Table of maximum gap near the Fermi level and defect formation energy for point defects in crystals that contain iodine

For 10 point defects in crystals that contain iodine we calculated the maximum gap near the Fermi level and defect formation energy with PBE, using GPAW 26.7.0, and the results are collected in the following table.

```
crystal      crystal structure                                                                   defect  max. gap near the Fermi level (eV)  defect formation energy (eV)
LiGaAsI                    R3m                                             As vacancy, cell of 27 atoms                               0.659                          2.69
RbI                  rock salt                                        Cu interstitial, cell of 33 atoms                               1.448                          2.92
BiSI                      Pnma                                              S vacancy, cell of 23 atoms                               1.553                          1.27
Na3LiI4                  P-43m                                        Cu interstitial, cell of 33 atoms                               1.621                          2.85
TlI                     I4/mmm  I interstitial, +1% biaxial strain in the (001) plane, cell of 33 atoms                               2.095                          1.04
Tl3ICl2                  P-6m2                               Tl vacancy (7-fold site), cell of 23 atoms                               2.311                          1.85
Na3I2Cl                  P-3m1                                        Na interstitial, cell of 25 atoms                               3.135                          1.89
CsI                  CsCl type                                        Cs interstitial, cell of 33 atoms                               3.590                          2.53
Cs4I3Br                  Im-3m                                       I-on-Br antisite, cell of 32 atoms                               3.773                          0.32
CsRbK2I2Br2              I-4m2                Cs-on-K antisite (next to 2 Br and 4 I), cell of 32 atoms                               3.831                         -0.07
```

The largest maximum gap near the Fermi level belongs to the Cs-on-K antisite in CsRbK2I2Br2 (3.831 eV). The smallest maximum gap near the Fermi level belongs to the As vacancy in LiGaAsI (0.659 eV). As a rule of thumb for this table, the defect formation energy is lower in crystals whose maximum gap near the Fermi level is larger. The tendency does not hold everywhere. Compare the Cs interstitial in CsI and the S vacancy in BiSI: the maximum gap near the Fermi level is 3.590 eV for the Cs interstitial in CsI and 1.553 eV for the S vacancy in BiSI, while the defect formation energy is 2.53 eV for the Cs interstitial in CsI and 1.27 eV for the S vacancy in BiSI, so the defect formation energy of the Cs interstitial in CsI is higher. If we split the table, the 3 crystals that contain caesium come to a mean maximum gap near the Fermi level of 3.731 eV, compared with 1.832 eV for the others.

The defect energies are for neutral defects, with atoms exchanged with the pure elements.